# Overview of crystals of space group I4/mmm with calculated density and volume per atom

We calculate the density and volume per atom of 10 crystals of space group I4/mmm with r2SCAN-L, using VASP, and collect the values in the table below. Unlike the other columns, the mean atomic mass requires no calculation beyond the formula.

```json
[
  {"crystal": "Hf3C2N", "density (g/cm³)": 13.04, "mean atomic mass (u)": 96, "volume per atom (Å³)": 12.172},
  {"crystal": "AlHg2", "density (g/cm³)": 10.44, "mean atomic mass (u)": 143, "volume per atom (Å³)": 22.692},
  {"crystal": "Bi2TeO2", "density (g/cm³)": 9.37, "mean atomic mass (u)": 116, "volume per atom (Å³)": 20.474},
  {"crystal": "In", "density (g/cm³)": 7.09, "mean atomic mass (u)": 115, "volume per atom (Å³)": 26.891},
  {"crystal": "Zr3C2N", "density (g/cm³)": 6.77, "mean atomic mass (u)": 52, "volume per atom (Å³)": 12.747},
  {"crystal": "Ga7In", "density (g/cm³)": 6.35, "mean atomic mass (u)": 75, "volume per atom (Å³)": 19.709},
  {"crystal": "Ga", "density (g/cm³)": 6.29, "mean atomic mass (u)": 70, "volume per atom (Å³)": 18.409},
  {"crystal": "GaSe", "density (g/cm³)": 5.99, "mean atomic mass (u)": 74, "volume per atom (Å³)": 20.614},
  {"crystal": "Ti3C2N", "density (g/cm³)": 5.06, "mean atomic mass (u)": 30, "volume per atom (Å³)": 9.932},
  {"crystal": "Al2Cu", "density (g/cm³)": 4.59, "mean atomic mass (u)": 39, "volume per atom (Å³)": 14.185}
]
```

The table shows a tendency for the density to increase along with the mean atomic mass. Counter to this tendency, the density of Bi2TeO2 (9.37 g/cm³) is lower than that of Hf3C2N (13.04 g/cm³), even though the mean atomic mass of Bi2TeO2 is higher (116 u vs 96 u).

The atoms of Bi2TeO2 are heavier on average, yet Bi2TeO2 is less dense than Hf3C2N. They take up more room, 20.474 Å³ per atom against 12.172 Å³, and since density is the mean atomic mass divided by the volume per atom, this accounts for the difference. Another exception involves GaSe and Zr3C2N. The mean atomic mass of GaSe is higher than that of Zr3C2N, at 74 u versus 52 u, but its density of 5.99 g/cm³ is lower than the 6.77 g/cm³ of Zr3C2N. Density equals the mean atomic mass over the volume per atom. For GaSe the volume per atom is 20.614 Å³, for Zr3C2N it is 12.747 Å³, and this gap is large enough that GaSe ends up less dense despite its heavier atoms. The highest density belongs to Hf3C2N (13.04 g/cm³), the lowest to Al2Cu (4.59 g/cm³). In the series Ti3C2N 5.06 g/cm³, Zr3C2N 6.77 g/cm³, Hf3C2N 13.04 g/cm³, one element moves down its group from entry to entry, and the density increases every time.